# Computed band gaps of crystals that contain caesium

For 11 crystals that contain caesium, the band gaps listed in the table are results of calculations carried out with VASP at the HSE06 level. The structures had been optimised beforehand with PBEsol, a different method from that of the present calculations. The column of mean atomic masses derives from the formulas and not from the calculations.

```
crystal	mean atomic mass (u)	band gap (eV)
CsCdCl3 (cubic perovskite)	70	3.20
CsK3Ag4O4 (Imm2)	62	2.91
Cs2SnBrCl5 (I4mm)	71	3.49
CsPbI3 (Pnma)	144	3.19
CsPbBr3 (Pnma)	116	3.70
Cs2TiPCl (P-6m2)	76	0.00
CsOs2O6 (Fd-3m)	68	0.00
CsAg2I3 (Cmcm)	122	3.41
Cs2Tl2BrCl5 (I4mm)	93	1.32
Cs2ScAgCl6 (P-3m1)	63	4.43
CsRbI2 (P4/mmm)	118	4.60
```

Knowing the band gap of a crystal in this set says little about its mean atomic mass, since the two vary without any evident pattern. A similar band gap does not guarantee a similar mean atomic mass: CsCdCl3 and CsPbI3, with 3.20 eV and 3.19 eV, have mean atomic masses of 70 u and 144 u.